Each row below is one of 9 crystals that contain aluminium, with its estimated Vickers hardness, effective hole mass and effective electron mass as calculated by CP2K using PBE+D3(BJ).

| crystal | estimated Vickers hardness (GPa) | hole mass (mₑ) | electron mass (mₑ) |
|---|---|---|---|
| InAlSb2 (P-4m2) | 3.67 | 0.08 | 0.04 |
| Al2SbAs (P3m1) | 5.08 | 0.23 | 0.11 |
| InAlN2 (P-4m2) | 11.88 | 0.34 | 0.16 |
| Al4Sb3As (P-43m) | 4.88 | 0.18 | 0.17 |
| Al4As3P (P-4m2) | 6.52 | 0.27 | 0.31 |
| Al4AsP3 (Amm2) | 7.06 | 0.31 | 0.31 |
| AlN (wurtzite) | 18.67 | 0.67 | 0.31 |
| AlP (zinc blende) | 7.37 | 0.35 | 0.32 |
| Al5As3P2 (R3m) | 6.68 | 0.29 | 0.35 |

Of all entries, InAlSb2 has the lowest estimated Vickers hardness and AlN the highest, at 3.67 GPa and 18.67 GPa respectively. Crystals with a larger effective hole mass tend to have a higher estimated Vickers hardness as well, though not in every case. One exception is AlP. Its effective hole mass is larger than that of InAlN2 (0.35 mₑ against 0.34 mₑ), yet its estimated Vickers hardness is lower (7.37 GPa against 11.88 GPa).